For 16 films that contain oxygen we have calculated the band gap, work function and surface energy with PBE, using GPAW, and the results are collected in the following table.

```
crystal        crystal structure    film  band gap (eV)  work function (eV)  surface energy (J/m²)
TiSi2O6(001)                C2/c  10.1 Å            0.0                 6.9                  1.744
VO2(100)                P4_2/mnm  11.5 Å            0.0                 5.8                  0.466
CrMoO4(100)                 Cmmm   6.5 Å            0.0                 5.7                  0.816
VGeO4(010)                  Cmmm  12.9 Å            0.0                 5.5                  0.333
NbO2(110)                 I4_1/a   3.4 Å            0.0                 5.2                  1.120
TaMoO4(001)               P2_1/c   5.0 Å            0.0                 5.1                  1.230
MgZnO2(010)                 Cmmm   7.9 Å            0.0                 5.1                  3.022
Ti2O3(100)                  Pnma  15.8 Å            0.0                 4.7                  1.255
RhAgO2(11-20)               R-3m   4.7 Å            0.0                 4.5                  1.260
Na2SeO(110)               P4/mmm   4.1 Å            0.0                 4.0                  0.337
TaNb3O8(010)                Cmmm   7.0 Å            0.0                 3.9                  0.873
HfWO4(101)                P4/mmm   8.7 Å            0.0                 3.8                  0.883
HfNbO4(101)               P4/mmm   5.8 Å            0.0                 3.7                  0.826
MnO(110)               rock salt   7.9 Å            0.0                 3.4                  1.039
V2O3(0001)                  R-3c   7.2 Å            0.0                 3.3                  1.450
BaZrO2(11-20)                R3m   3.7 Å            0.0                 2.2                  0.188
```

The work function does not appear to follow the surface energy in any clear way across this table.